**Survey of minimum optical phonon frequency, elastic constant C33, elastic constant C11 and bulk modulus across crystals of space group P3m1**

For 13 crystals of space group P3m1, the minimum optical phonon frequency, elastic constant C33, elastic constant C11 and bulk modulus were calculated with PET-OMAD-S using UPET 0.3.1, and the results are collected in the table below.

| crystal | min. optical phonon at Γ (cm⁻¹) | C33 (GPa) | C11 (GPa) | bulk modulus (GPa) |
|---|---|---|---|---|
| ZrNbCN | 177 | 510 | 459.3 | 251.0 |
| TiVMoN3 | 128 | 439 | 472.9 | 299.2 |
| ZrNbWC3 | 110 | 439 | 473.8 | 282.3 |
| Hf2NbCN2 | 104 | 429 | 455.8 | 257.5 |
| Ga5BP2N4 | 58 | 334 | 246.9 | 146.2 |
| AlGa3PN3 | 82 | 291 | 229.4 | 143.2 |
| GaInAsN | 65 | 182 | 155.4 | 88.0 |
| AlGa2BAs4 | 49 | 176 | 127.9 | 75.2 |
| LuAlP2 | 50 | 116 | 93.4 | 67.3 |
| GaIn2SbP2 | 24 | 114 | 83.1 | 55.7 |
| AlGa7Sb8 | 22 | 100 | 85.0 | 47.8 |
| ZnBeCd4Te4Se2 | 21 | 89 | 58.9 | 45.9 |
| Cd2HgTe2Se | 22 | 71 | 66.8 | 43.3 |

- As a rule, though not without exceptions, the crystals with a higher elastic constant C33 are also those with a higher minimum optical phonon frequency.
- Ga5BP2N4 and AlGa3PN3 illustrate an exception: the elastic constant C33 of Ga5BP2N4 (334 GPa) is higher than that of AlGa3PN3 (291 GPa), but the minimum optical phonon frequency of Ga5BP2N4 (58 cm⁻¹) is lower than that of AlGa3PN3 (82 cm⁻¹).
- Averaged over the 3 crystals that contain niobium, the minimum optical phonon frequency is 130 cm⁻¹. For the remaining crystals the average is 52 cm⁻¹.